### Results for point defects in crystals that contain sulfur: maximum atomic spin moment, defect formation energy, gap between filled and empty levels and maximum shift of a host atom

The table lists maximum atomic spin moment, defect formation energy, gap between filled and empty levels and maximum shift of a host atom for 10 point defects in crystals that contain sulfur. We compute all values with PBEsol in VASP.

| crystal | crystal structure | defect | max. spin moment of an atom (μB) | defect formation energy (eV) | gap between filled and empty levels (eV) | max. shift of a host atom (Å) |
|---|---|---|---|---|---|---|
| Al2CdS4 | I-4 | Al vacancy (site 1 of 2), cell of 34 atoms | 0.1 | 5.647 | 0.00 | 0.793 |
| Na2SO4 | Cmcm | Na vacancy (6-fold site), cell of 27 atoms | 0.1 | 4.814 | 0.00 | 0.500 |
| MgS | P6_3mc | Mg vacancy (site 1 of 2), cell of 31 atoms | 0.4 | 3.164 | 0.29 | 0.335 |
| KNiPS4 | P4_2/mnm | K vacancy, cell of 27 atoms | 0.2 | 3.094 | 0.00 | 0.035 |
| K2S | antifluorite | K vacancy, cell of 23 atoms | 0.1 | 2.842 | 0.00 | 0.179 |
| Al2S3 | R-3c | S-on-Al antisite, cell of 30 atoms | 0.3 | 2.248 | 0.03 | 0.310 |
| Li2S | antifluorite | H interstitial, cell of 49 atoms | 0.3 | 1.936 | 0.78 | 0.029 |
| BaC2S2N2 | C2/c | C vacancy, cell of 27 atoms | 0.7 | 1.820 | 1.06 | 1.103 |
| MnCr2S4 | spinel | S interstitial, cell of 29 atoms | 3.9 | 1.492 | 0.08 | 1.184 |
| CrCuS2 | R3m | S-on-Cu antisite, +3% biaxial strain in the (0001) plane, cell of 28 atoms | 2.9 | 1.286 | 0.20 | 0.479 |

The table shows the maximum atomic spin moment mostly running against the defect formation energy: higher defect formation energy, smaller maximum atomic spin moment. Compare the Mg vacancy in MgS with the K vacancy in K2S: the defect formation energy of the Mg vacancy in MgS is higher (3.164 eV against 2.842 eV), and still its maximum atomic spin moment is larger, at 0.4 μB against 0.1 μB. Defect energies refer to neutral defects, with atoms exchanged with the pure elements.